# Crystals that contain zirconium: calculated transverse speed of sound and mean nearest-neighbour distance

Using UPET 0.3.1 at the PET-OMAD-S level, I obtained the transverse speed of sound and mean nearest-neighbour distance for 15 crystals that contain zirconium, as tabulated below.

| crystal | transverse speed of sound (km/s) | mean nearest-neighbour distance (Å) |
|---|---|---|
| Zr2Nb2CN3 (P4mm) | 4.32 | 2.1898 |
| Zr5HfN6 (C2/m) | 4.02 | 2.2551 |
| ZrTaGe2 (Pmmm) | 2.37 | 2.6739 |
| ZrSnO3 (cubic perovskite) | 3.45 | 2.2336 |
| ZrNb3C4 (Pm-3m) | 4.44 | 2.2502 |
| Zr2WMoSi4Ge4 (Pmc2_1) | 3.41 | 2.7185 |
| ZrHg3 (Cu3Au type) | 1.47 | 3.0807 |
| ZrHfTiN3 (P3m1) | 3.93 | 2.1868 |
| ZrHfN2 (P-6m2) | 3.73 | 2.2531 |
| ZrTi (P4/mmm) | 1.77 | 2.9592 |
| LiZr4CuSb6 (I-42m) | 2.38 | 2.8570 |
| ZrTi3Si2Ge2 (Pm) | 3.79 | 2.5412 |
| ZrNbN2 (C2/m) | 4.20 | 2.2109 |
| Zr2AlB6 (R-3m) | 5.80 | 2.0007 |
| ZrTaCN (P4/mmm) | 3.59 | 2.2407 |

- In general, the transverse speed of sound is lower where the mean nearest-neighbour distance is larger, although the trend is not strict.
- An exception: Zr5HfN6 has a larger mean nearest-neighbour distance than ZrSnO3 (2.2551 Å against 2.2336 Å), yet its transverse speed of sound of 4.02 km/s is higher than the 3.45 km/s of ZrSnO3.
- ZrNb3C4 is a further exception: its mean nearest-neighbour distance is larger than that of ZrHfTiN3 (2.2502 Å against 2.1868 Å), yet its transverse speed of sound is higher than that of ZrHfTiN3 (4.44 km/s against 3.93 km/s).
- Zr2AlB6 shows the highest transverse speed of sound in the table, 5.80 km/s, while ZrHg3 shows the lowest, 1.47 km/s.